Calculated values of the mean nearest-neighbour distance and surface energy for 12 films with (010) faces are summarized below. The calculations used EAM as implemented in LAMMPS 22 Jul 2025.

| crystal | crystal structure | film | mean nearest-neighbour distance (Å) | surface energy (J/m²) |
|---|---|---|---|---|
| AgAu(010) | Pmmn | 8.1 Å | 2.7861 | 1.03 |
| Al3Cu(010) | R-3m | 5.6 Å | 2.5761 | 1.18 |
| Ag2W3(010) | Fmmm | 6.7 Å | 2.7526 | 1.77 |
| FeCo(010) | Cmmm | 8.0 Å | 2.4324 | 1.78 |
| TiMo2(010) | P2_1/m | 4.4 Å | 2.7010 | 1.89 |
| TiMo4(010) | Fmmm | 9.0 Å | 2.7266 | 2.00 |
| AgW3(010) | Cmmm | 8.8 Å | 2.7329 | 2.03 |
| ZrNi(010) | Cmcm | 4.9 Å | 2.6486 | 2.04 |
| Ta3Mo2(010) | Fmmm | 6.9 Å | 2.7633 | 2.06 |
| WMo2(010) | Fmmm | 4.5 Å | 2.6892 | 2.30 |
| TaW2(010) | Fmmm | 4.6 Å | 2.7190 | 2.34 |
| TaW6(010) | Fmmm | 6.7 Å | 2.7316 | 2.47 |

The values of the mean nearest-neighbour distance span a range between FeCo(010), at 2.4324 Å, and AgAu(010), at 2.7861 Å. The data give no clear sign that the mean nearest-neighbour distance depends on the surface energy.